The table gives the minimum optical phonon frequency, mean nearest-neighbour distance and maximum zone-centre phonon frequency without LO shift of 18 crystals of space group P3m1 that contain phosphorus, all of which I computed at the PET-OMat-S+D3(BJ) level using UPET.

| crystal | min. optical phonon at Γ (cm⁻¹) | mean nearest-neighbour distance (Å) | max. phonon at Γ, no LO shift (cm⁻¹) |
|---|---|---|---|
| Ca2PI | 59 | 2.8906 | 261 |
| In2AsP | 29 | 2.5797 | 320 |
| GaIn5As5P | 28 | 2.5756 | 315 |
| In3AsP2 | 40 | 2.5655 | 321 |
| GaIn5P6 | 33 | 2.4995 | 357 |
| TiPBr | 110 | 2.4859 | 378 |
| Al3Ga3As5P | 39 | 2.4315 | 437 |
| AlGa2In3P6 | 36 | 2.4183 | 438 |
| GePbP2 | 38 | 2.4158 | 403 |
| LuCuPI | 22 | 2.4155 | 383 |
| Al3As2P | 61 | 2.4056 | 435 |
| Al2GaSbP2 | 44 | 2.4042 | 432 |
| Al2Ga4As3P3 | 41 | 2.3961 | 451 |
| Ga5InP6 | 41 | 2.3757 | 388 |
| Al3Ga3AsP5 | 46 | 2.3703 | 467 |
| GaInBP3 | 42 | 2.1922 | 726 |
| Be2PI | 57 | 2.1775 | 688 |
| AlB2SbP2 | 93 | 2.1097 | 722 |

At the upper end of the mean nearest-neighbour distance values lies Ca2PI with 2.8906 Å. At the lower end lies AlB2SbP2 with 2.1097 Å. Crystals with a larger mean nearest-neighbour distance tend to have a lower maximum zone-centre phonon frequency without LO shift. Compare AlGa2In3P6 and Ga5InP6. The mean nearest-neighbour distance of AlGa2In3P6 is larger (2.4183 Å against 2.3757 Å), but its maximum zone-centre phonon frequency without LO shift is higher (438 cm⁻¹ against 388 cm⁻¹), contrary to the tendency. I find another exception in Al3Ga3As5P and LuCuPI. With 2.4315 Å against 2.4155 Å, Al3Ga3As5P has the larger mean nearest-neighbour distance, but its maximum zone-centre phonon frequency without LO shift is higher than that of LuCuPI, at 437 cm⁻¹ compared with 383 cm⁻¹.